For 7 crystals that contain magnesium, the table gives volume per atom, minimum optical phonon frequency and density as calculated with CHGNet 0.3.0+D3(BJ) in the chgnet package. Unlike the other columns, the mean atomic mass comes from the formula, not from the calculations.

| crystal | structure | volume per atom (Å³) | min. optical phonon at Γ (cm⁻¹) | mean atomic mass (u) | density (g/cm³) |
|---|---|---|---|---|---|
| MgI2 | CdI2 type | 33.2 | 54.70 | 92.70 | 4.64 |
| Mg2PbN2 | P-3m1 | 14.1 | -67.04 | 56.76 | 6.70 |
| MgZnSeS | P3m1 | 22.6 | 54.42 | 50.18 | 3.69 |
| Mg2SeS | P3m1 | 24.0 | 22.98 | 39.91 | 2.77 |
| Mg2CdN2 | P-3m1 | 12.5 | 111.68 | 37.81 | 5.03 |
| SrMg2N2 | P-3m1 | 14.1 | 125.96 | 32.85 | 3.88 |
| CaMg2N2 | P-3m1 | 12.9 | 113.18 | 23.34 | 3.01 |

Crystals with a higher mean atomic mass mostly have a lower minimum optical phonon frequency, though not without exceptions. MgI2 runs against this: its mean atomic mass is higher than that of Mg2SeS (92.70 u against 39.91 u), yet its minimum optical phonon frequency, 54.70 cm⁻¹, is higher than the 22.98 cm⁻¹ of Mg2SeS.

Reading the table: each phonon frequency listed with a minus sign is imaginary. Where one appears, the structure is not stable as given.